## Screening crystals of space group P2/m by lattice parameter b and volume per atom

The lattice parameter b and volume per atom shown below for 9 crystals of space group P2/m were calculated with vdW-DF-cx, with every run done in SIESTA 5.4.2.

| crystal | b (Å) | volume per atom (Å³) |
|---|---|---|
| BiSbTe3 | 4.342 | 33.5 |
| GeSnSe4 | 3.776 | 25.1 |
| ZrTaTe2S2 | 3.552 | 24.2 |
| NbPtSe4 | 3.644 | 22.3 |
| TiPtSe4 | 3.658 | 21.7 |
| Cu3AuSn4 | 4.261 | 20.0 |
| Al2InNi | 3.043 | 16.6 |
| YSc2AlN4 | 3.195 | 11.5 |
| Hf5TaN6 | 3.179 | 11.4 |

- On the whole, the larger the volume per atom, the larger the lattice parameter b.
- The rule does not hold for every pair. Although ZrTaTe2S2 has the larger volume per atom (24.2 Å³, compared with 20.0 Å³ for Cu3AuSn4), its lattice parameter b of 3.552 Å is smaller than the 4.261 Å of Cu3AuSn4.
- The largest volume per atom in the table, 33.5 Å³, is found for BiSbTe3. At the other end, Hf5TaN6 has the smallest volume per atom, 11.4 Å³.